**Crystals of space group R32: minimum optical phonon frequency and lattice parameter a**

Calculated values of minimum optical phonon frequency and lattice parameter a are reported here for 10 crystals of space group R32. All calculations used PBE as implemented in SIESTA.

| crystal | min. optical phonon at Γ (cm⁻¹) | a (Å) |
|---|---|---|
| Li5As | 131 | 4.933 |
| Li5Sb | 118 | 5.122 |
| ScGaO3 | 160 | 5.228 |
| MgHfO3 | 139 | 5.343 |
| MgSnO3 | 186 | 5.364 |
| YAlO3 | 115 | 5.401 |
| W3P2C | 122 | 5.485 |
| ScInO3 | 147 | 5.490 |
| YInO3 | 128 | 5.702 |
| Ni3S2 | 185 | 5.745 |

No clear relation between lattice parameter a and minimum optical phonon frequency is seen in this table. The minimum optical phonon frequency ranges from 115 cm⁻¹ for YAlO3 to 186 cm⁻¹ for MgSnO3.